# Lattice parameter a and density of crystals of space group P6_3mc that contain carbon

This section reports calculated values of the lattice parameter a and density for 10 crystals of space group P6_3mc that contain carbon. All calculations were carried out in CP2K at the LDA level.

| crystal | a (Å) | density (g/cm³) |
|---|---|---|
| YInCO | 3.554 | 6.4 |
| TiSiC2 | 3.141 | 3.7 |
| Si4GeC3 | 3.004 | 3.7 |
| YAlCO | 3.393 | 4.7 |
| SnC | 3.501 | 7.1 |
| VBiC2 | 3.319 | 7.1 |
| Si3GeC2 | 3.177 | 4.0 |
| SiC | 3.051 | 3.3 |
| GeC | 3.180 | 6.1 |
| GeSn2C | 3.850 | 6.4 |

In general, the density is higher where the lattice parameter a is larger. A counterexample is provided by YInCO and VBiC2. The former has the larger lattice parameter a, 3.554 Å as opposed to 3.319 Å, but the lower density, 6.4 g/cm³ as opposed to 7.1 g/cm³. GeSn2C and SnC also depart from the tendency. The lattice parameter a of GeSn2C is larger (3.850 Å compared with 3.501 Å), but its density is lower, at 6.4 g/cm³ against 7.1 g/cm³ for SnC. Along the series SiC 3.3 g/cm³, GeC 6.1 g/cm³, SnC 7.1 g/cm³, in which a single element is replaced by the next one down its group, the density rises at each step. A similar lattice parameter a does not imply a similar density. For Si3GeC2 and GeC, the lattice parameter a is 3.177 Å and 3.180 Å, respectively, while the density is 4.0 g/cm³ and 6.1 g/cm³. Averaged over the 4 crystals that contain silicon, the density is 3.7 g/cm³. The average for the other crystals is 6.3 g/cm³.